# Mean nearest-neighbour distance, surface energy and work function across films with (110) faces

I ran PBEsol calculations in GPAW on 11 films with (110) faces, and the table below collects their mean nearest-neighbour distance, surface energy and work function.

```
crystal        crystal structure    film  mean nearest-neighbour distance (Å)  surface energy (J/m²)  work function (eV)
InBi(110)            zinc blende  14.2 Å                                2.893                    0.3               4.138
Ba3Sr(110)                 Fm-3m   3.4 Å                                4.179                    0.4               2.400
AgSnPb(110)                 Fmmm   7.4 Å                                2.908                    0.6               3.998
CoAg(110)                 P4/nmm   5.8 Å                                2.477                    1.6               4.656
BeCoNiGe(110)              F-43m   3.9 Å                                2.267                    1.8               4.805
Ti2ZnSi(110)                Pmmm   8.9 Å                                2.619                    1.8               4.578
MoC(110)             zinc blende  14.8 Å                                1.987                    2.0               4.989
Nb(110)                      bcc  18.5 Å                                2.793                    2.3               4.626
CoPt(110)                 P4/mmm   3.8 Å                                2.471                    2.5               5.285
TiNbSi4(110)                F222   6.2 Å                                2.447                    2.7               4.231
Nb3Co2Mo(110)               Fmm2   4.2 Å                                2.456                    2.9               4.188
```

On the whole, a larger work function mostly comes with a smaller mean nearest-neighbour distance here. Compare CoAg(110) with TiNbSi4(110): CoAg(110) has the larger work function (4.656 eV versus 4.231 eV), but a mean nearest-neighbour distance (2.477 Å) that is larger than that of TiNbSi4(110) (2.447 Å). Nb(110) compared with Nb3Co2Mo(110) is a further case. Its work function is larger (4.626 eV vs. 4.188 eV), and its mean nearest-neighbour distance is nevertheless larger (2.793 Å vs. 2.456 Å). The largest mean nearest-neighbour distance in the table belongs to Ba3Sr(110), at 4.179 Å, and the smallest to MoC(110), at 1.987 Å.